### Crystals of space group R3 compared by Debye temperature, maximum zone-centre phonon frequency without LO shift and elastic constant C44

We start from 9 crystals of space group R3. For each of them the table gives the Debye temperature, maximum zone-centre phonon frequency without LO shift and elastic constant C44, calculated at the SevenNet-0 level with SevenNet 0.13.0.

```
crystal         elastic Debye temperature (K)  max. phonon at Γ, no LO shift (cm⁻¹)  C44 (GPa)
Li2Ta3NbAg2O12                         358.77                                   890       35.2
Si3Ge3N8                               749.17                                   872      100.3
BaCaScNbO6                             515.09                                   759       62.5
MgHf2ZnO6                              395.57                                   634       47.5
AlFeBi2O6                              361.38                                   601       47.4
ScFeBi2O6                              319.52                                   596       37.9
ScRuBi2O6                              292.25                                   586       43.1
La2TiBiO6                              253.24                                   580       28.0
FeRuBi2O6                              253.89                                   508       30.6
```

No crystal in the table exceeds Si3Ge3N8 in Debye temperature (749.17 K), and none falls below La2TiBiO6 (253.24 K). In most cases, the crystal with the higher Debye temperature also has the higher elastic constant C44. A counterexample is found in Li2Ta3NbAg2O12 and ScRuBi2O6: 358.77 K against 292.25 K in Debye temperature, so Li2Ta3NbAg2O12 has the higher Debye temperature, but 35.2 GPa against 43.1 GPa in elastic constant C44, so its elastic constant C44 is lower. The 5 crystals that contain bismuth have a mean Debye temperature of 296.06 K, the others one of 504.65 K.